The table holds the density and minimum optical phonon frequency of 7 crystals that contain yttrium. All values are my own calculations with PET-MAD-S 1.6, run in UPET.

```
crystal,density (g/cm³),min. optical phonon at Γ (cm⁻¹)
YGaAs2 (P-4m2),4.5,42.56
Na2YAuF6 (Fm-3m),3.9,-139.78
YAlO3 (R-3c),5.4,60.97
YGa2B3N6 (P3m1),5.0,-48.60
NaYCu5Ir5 (Cmm2),12.3,63.74
YRh2Si2 (I4/mmm),7.2,143.23
YPdBi (half-Heusler),9.0,126.79
```

NaYCu5Ir5 has the highest density in the table, 12.3 g/cm³, and Na2YAuF6 the lowest, 3.9 g/cm³. On the whole, the density is higher where the minimum optical phonon frequency is higher. An exception I find is YRh2Si2, whose minimum optical phonon frequency (143.23 cm⁻¹) is higher than that of NaYCu5Ir5 (63.74 cm⁻¹) while its density (7.2 g/cm³) is lower than that of NaYCu5Ir5 (12.3 g/cm³). I list imaginary phonon frequencies as negative numbers in the table. Where one appears, the structure is not stable in the form given here.